This table gathers calculated values of densities for 10 crystals of space group P4/mmm. The calculations used PBE and were run in the unnamed plane-wave code. We list the mean atomic mass for reference. It follows from the formula.

| crystal | mean atomic mass (u) | density (g/cm³) |
|---|---|---|
| CdTe | 120.00 | 7.36 |
| LaAs | 106.92 | 6.88 |
| SrMo | 91.78 | 6.62 |
| Ga2BSb3 | 85.92 | 5.75 |
| KRu | 70.08 | 5.72 |
| Mg3Cd2Te3 | 85.07 | 5.06 |
| ZrF2 | 43.07 | 4.00 |
| LaF5 | 38.98 | 3.43 |
| Mg3B | 20.93 | 1.65 |
| K2Ge | 50.28 | 1.43 |

As a general tendency, the mean atomic mass is higher in crystals whose density is higher. Compare LaF5 and K2Ge: the density is higher for LaF5 (3.43 g/cm³ against 1.43 g/cm³), while the mean atomic mass of LaF5 is lower (38.98 u against 50.28 u). Comparing K2Ge and LaF5, the heavier atoms of K2Ge are more than offset by the room they occupy: the volume per atom is 58.41 Å³ against 18.88 Å³. This is why K2Ge is less dense. CdTe shows the highest density in the table, at 7.36 g/cm³, while K2Ge shows the lowest, at 1.43 g/cm³.